Below are the band gap, mean nearest-neighbour distance, elastic constant C33 and density of 14 crystals that contain tellurium. These were computed, not measured. We used r2SCAN+D3(BJ) as run in the unnamed code.

| crystal | band gap (eV) | mean nearest-neighbour distance (Å) | C33 (GPa) | density (g/cm³) |
|---|---|---|---|---|
| Zn3TeS2 (I-4m2) | 1.72 | 2.393 | 90.82 | 4.9 |
| PdTeSe (P-3m1) | 0.00 | 2.606 | 74.25 | 7.8 |
| PdTe2 (CdI2 type) | 0.00 | 2.710 | 73.22 | 8.2 |
| CdTe (wurtzite) | 1.27 | 2.822 | 72.01 | 5.8 |
| Cd3TeS2 (I-4m2) | 1.03 | 2.594 | 61.63 | 5.2 |
| AgInTe2 (I-42d) | 0.59 | 2.784 | 54.73 | 5.9 |
| NbTe2 (P6_3/mmc) | 0.00 | 2.797 | 51.55 | 7.1 |
| NbTeSe (P-3m1) | 0.00 | 2.682 | 41.40 | 6.8 |
| ZrTeSe (P-3m1) | 0.00 | 2.777 | 37.05 | 5.9 |
| Ga2TeSe (R3m) | 0.92 | 2.495 | 29.56 | 5.2 |
| Al2TeSe (R3m) | 1.26 | 2.546 | 29.17 | 3.9 |
| Ga2TeSe (P-6m2) | 0.63 | 2.496 | 29.11 | 5.2 |
| GaGeTe3 (P-31m) | 0.31 | 2.594 | 28.78 | 5.8 |
| InGeTe3 (P-31m) | 0.77 | 2.628 | 27.09 | 5.9 |

In these crystals, the density did not follow the elastic constant C33 in any clear way. Of all the crystals, Zn3TeS2 reached the highest elastic constant C33: 90.82 GPa. InGeTe3 had the lowest elastic constant C33: 27.09 GPa.

The mean elastic constant C33 was 29.15 GPa for the 3 crystals that contain gallium. It was 55.72 GPa for all other crystals. Compare PdTe2 with CdTe. Their elastic constant C33 values were close, 73.22 GPa and 72.01 GPa. Their density values, 8.2 g/cm³ and 5.8 g/cm³, were clearly apart.